**Calculated formation energy and mean nearest-neighbour distance for crystals that contain zirconium**

Below are 17 crystals that contain zirconium, each with its formation energy and mean nearest-neighbour distance as calculated with vdW-DF-cx in SIESTA.

```
crystal              formation energy (eV/atom)  mean nearest-neighbour distance (Å)
CaZrF6 (Fm-3m)                          −3.9336                                2.052
ZrHfO4 (Pc)                             −3.7365                                2.082
ZrO2 (P2_1/c)                           −3.6803                                2.089
ZrSi3Ge2C2 (P3m1)                        0.0514                                2.179
ZrHfO4 (R-3m)                           −3.6895                                2.190
ZrTa2Nb2N5 (R-3m)                       −1.5222                                2.203
Rb2Zr2Au2PN3 (Fmm2)                     −0.6430                                2.236
ZrHf2TiC2N2 (P3m1)                      −1.4393                                2.248
Ba3ZrSn2O9 (P4/mmm)                     −2.9128                                2.255
Zr3Al2W3C4 (P3m1)                       −0.5063                                2.290
Zr2TiTaSi4 (Pm)                         −0.8133                                2.543
ZrVSi2 (Immm)                           −0.4017                                2.569
ZrMoSe4 (P-6m2)                         −0.9263                                2.629
Zr3HfCu2 (P2/m)                         −0.1371                                2.804
ZrTiSn2Te8 (P2/m)                       −0.4438                                2.868
Zr10AlIn6Sn (P-31m)                     −0.3575                                2.899
Zr10AlSnPb6 (P-31m)                     −0.4067                                2.917
```

Crystals with a larger mean nearest-neighbour distance mostly have a higher formation energy too. Compare ZrMoSe4 and ZrSi3Ge2C2. The mean nearest-neighbour distance of ZrMoSe4 is larger, 2.629 Å against 2.179 Å, but its formation energy is lower: −0.9263 eV/atom against 0.0514 eV/atom. The formation energy ranges from −3.9336 eV/atom for CaZrF6 up to 0.0514 eV/atom for ZrSi3Ge2C2.